The effective hole mass, effective electron mass and minimum direct gap of 12 crystals of four elements were calculated with r2SCAN, using VASP 6.6.1, and are given in the table. Structures were relaxed beforehand with PBE. Mean atomic mass is taken from the formula alone.

```
crystal     structure  hole mass (mₑ)  electron mass (mₑ)  mean atomic mass (u)  minimum direct gap (eV)
Ga2In3AsP4        R3m             0.1                 0.1                  68.3                    0.727
AlGa2AsP2        P3m1             0.2                 0.1                  50.5                    1.523
NaLiTa2O6          R3             2.6                 0.9                  48.8                    3.800
K6IBrO2        P4/mmm             1.4                 0.4                  47.3                    1.361
Sr2TiSnO6        Amm2             1.2                 0.6                  43.8                    3.708
ScAlInN3         Imm2             0.5                 0.6                  38.1                    2.394
ZrTiGe2O6        P4mm             0.7                 0.4                  38.0                    3.165
ScAlGa4N6        P3m1             1.1                 0.2                  36.2                    2.618
ZrSi2GeO8        P2/m             1.6                 0.7                  29.0                    1.967
KScTi2O6         Amm2             1.7                 4.7                  27.6                    3.492
Ga2B3PN4         Imm2             0.4                 0.4                  25.9                    1.251
YAl4BN6          P3m1             0.9                 1.7                  24.3                    3.097
```

Crystals with a larger effective hole mass mostly have a larger effective electron mass, with some exceptions. One exception: the effective hole mass of K6IBrO2 is larger than that of YAl4BN6, 1.4 mₑ against 0.9 mₑ, yet its effective electron mass, 0.4 mₑ, is smaller than 1.7 mₑ. A further exception is ScAlGa4N6 versus ScAlInN3. Despite the larger effective hole mass of ScAlGa4N6, 1.1 mₑ against 0.5 mₑ, its effective electron mass is smaller, 0.2 mₑ against 0.6 mₑ. Crystals that contain titanium (3 of them) average 1.9 mₑ in effective electron mass. The others average 0.6 mₑ.